### Computed values for crystals that contain cobalt: density and mean nearest-neighbour distance

The following table gives calculated values for 8 crystals that contain cobalt: the density and mean nearest-neighbour distance, obtained with PET-OMat-S in UPET 0.3.1.

\begin{tabular}{lrrr}
\hline
crystal & structure & density (g/cm³) & mean nearest-neighbour distance (Å) \\
\hline
CaCoSi2O6 & C2/c & 3.63 & 1.748 \\
Mn2Al4CoCu & Pmmm & 5.53 & 2.532 \\
CoCu2Sn & P-6m2 & 7.76 & 2.455 \\
Nb2Co3Ni & P6\_3/mmc & 9.13 & 2.504 \\
Al5Co2NiIr2 & P2/m & 9.16 & 2.509 \\
TiTaNbCo9 & P4mm & 9.95 & 2.543 \\
Co2PtMo & I4/mmm & 13.00 & 2.572 \\
CoCuW2 & P4/mmm & 14.95 & 2.646 \\
\hline
\end{tabular}

No crystal in the table has a density above that of CoCuW2, which is 14.95 g/cm³, and none has one below that of CaCoSi2O6, which is 3.63 g/cm³. As a tendency, a higher density goes with a larger mean nearest-neighbour distance. A few crystals may depart from it. The trend does not hold for Nb2Co3Ni and Mn2Al4CoCu. Although Nb2Co3Ni has the higher density, 9.13 g/cm³ compared with 5.53 g/cm³, its mean nearest-neighbour distance of 2.504 Å is smaller than that of Mn2Al4CoCu, 2.532 Å.